## Formation energy and mean nearest-neighbour distance of crystals of space group P4mm

We calculated the formation energy and mean nearest-neighbour distance of 12 crystals of space group P4mm with PBEsol, using VASP, and collected the results in the table.

```
crystal,formation energy (eV/atom),mean nearest-neighbour distance (Å)
TiTaCo9W,-0.238,2.488
Ta3SbS10,-0.274,2.316
Ni3Ag3Sn2,-0.053,2.646
Al2CuRh,-0.487,2.501
LaCeFe2Si2,-0.641,2.511
In2Fe2SeC,0.043,2.329
Ba2CoNiTe4,-0.884,2.759
Al2CuRu,-0.486,2.549
Cu2Hg3Pt3,0.033,2.720
CaTl2Si2,0.249,2.831
WSiGe,-0.220,2.617
CoNiPd2Si4,-0.533,2.363
```

Knowing the mean nearest-neighbour distance of a crystal here tells you little about its formation energy. CaTl2Si2 has the highest formation energy, 0.249 eV/atom, and Ba2CoNiTe4 the lowest, -0.884 eV/atom. Take the 3 crystals that contain cobalt. Their mean formation energy is -0.552 eV/atom, against -0.204 eV/atom for the others.